In the table, 6 crystals that contain gold are listed together with their minimum optical phonon frequency and elastic constant C33, obtained from SevenNet-0 calculations performed in SevenNet.

| crystal | min. optical phonon at Γ (cm⁻¹) | C33 (GPa) |
|---|---|---|
| AlAu (R-3m) | 146.29 | 202.81 |
| Mn2ZnAu (P4/mmm) | 100.55 | 134.33 |
| Ca2AuBrO2 (R-3m) | 62.84 | 118.96 |
| In2Co2NiAu (P3m1) | 47.17 | 160.96 |
| K5AuCS (R3m) | 34.33 | 0.80 |
| In8Cu5Au3 (P-3m1) | 22.05 | 115.43 |

The elastic constants C33 roughly follow the minimum optical phonon frequencies, with the higher elastic constants C33 found mostly among the crystals of higher minimum optical phonon frequency. A counterexample is Mn2ZnAu, whose minimum optical phonon frequency (100.55 cm⁻¹) is higher than that of In2Co2NiAu (47.17 cm⁻¹) but whose elastic constant C33 (134.33 GPa) is lower than the value for In2Co2NiAu (160.96 GPa). Calculations of this kind do not show whether all of these crystals can be made, and some of them exist only on paper.